Using Quantum ESPRESSO 7.5 at the LDA level, we have calculated the band gap, effective hole mass and mean nearest-neighbour distance of 11 crystals that contain magnesium. The results are collected in the table below.

| crystal | structure | band gap (eV) | hole mass (mₑ) | mean nearest-neighbour distance (Å) |
|---|---|---|---|---|
| Mg2TiGeO6 | R3 | 3.3 | 1.55 | 1.8871 |
| MgO | wurtzite | 3.5 | 0.96 | 1.9520 |
| MgHgO2 | R-3m | 1.8 | 1.26 | 1.9891 |
| Mg2ZnO3 | P-3m1 | 3.4 | 1.07 | 2.0815 |
| CaMg4O5 | Immm | 4.4 | 0.82 | 2.0857 |
| La2MgHfO6 | R-3 | 4.4 | 1.06 | 2.1035 |
| MgGeAsP | I2_12_12_1 | 1.2 | 0.21 | 2.3948 |
| MgCd2Te2Se | P3m1 | 0.8 | 0.19 | 2.6862 |
| MgSe | rock salt | 1.7 | 0.34 | 2.6963 |
| BaMg2SbAs | C2/m | 0.8 | 0.25 | 2.8438 |
| CaMg2Sb2 | P-3m1 | 0.6 | 0.21 | 2.8798 |

On the whole, the data show an inverse tendency, with a smaller mean nearest-neighbour distance mostly found alongside a larger effective hole mass. One exception is Mg2ZnO3 relative to MgO. The effective hole mass is 1.07 mₑ for Mg2ZnO3 and 0.96 mₑ for MgO, but the mean nearest-neighbour distance of Mg2ZnO3, 2.0815 Å, is larger than the 1.9520 Å of MgO. Of the crystals considered, CaMg2Sb2 has the largest mean nearest-neighbour distance, at 2.8798 Å, whereas Mg2TiGeO6 has the smallest, at 1.8871 Å.

Whether all of these crystals can actually be prepared is not addressed by calculations of this type, and several exist only in theory.